**Log entry: ionisation energy, electron affinity and minimum direct gap of films with (001) faces**

Below are the ionisation energy, electron affinity and minimum direct gap for 7 films with (001) faces. I computed every value with rev-vdW-DF2 in VASP 6.6.1. The crystal structures had been relaxed with PBE before these calculations.

| crystal | crystal structure | film | ionisation energy (eV) | electron affinity (eV) | minimum direct gap (eV) |
|---|---|---|---|---|---|
| Si5Se2O8(001) | – | 9 Å, Se at the surface | 6.5 | 4.275 | 2.3 |
| LuN(001) | rock salt | 11.9 Å | 3.6 | 3.435 | 0.2 |
| ZnAs(001) | Pbca | 7.6 Å | 4.9 | 4.138 | 0.9 |
| MoPbO4(001) | I4_1/a | 15.4 Å | 7.5 | 4.705 | 2.9 |
| Sc2InN3(001) | Immm | 19.4 Å | 4.0 | 3.571 | 0.5 |
| MgH2(001) | rutile | 15.0 Å | 5.6 | 2.189 | 3.9 |
| SiO2(001) | – | 9 Å, O at the surface | 8.3 | 4.879 | 3.4 |

The minimum direct gap of MgH2(001), 3.9 eV, is the largest minimum direct gap here, while that of LuN(001), 0.2 eV, is the smallest minimum direct gap. Crystals with a higher ionisation energy mostly have a larger minimum direct gap as well, though not in every case. MoPbO4(001) and MgH2(001) do not fit the trend: ionisation energy 7.5 eV against 5.6 eV, yet minimum direct gap 2.9 eV against 3.9 eV, so the minimum direct gap of MoPbO4(001) is smaller.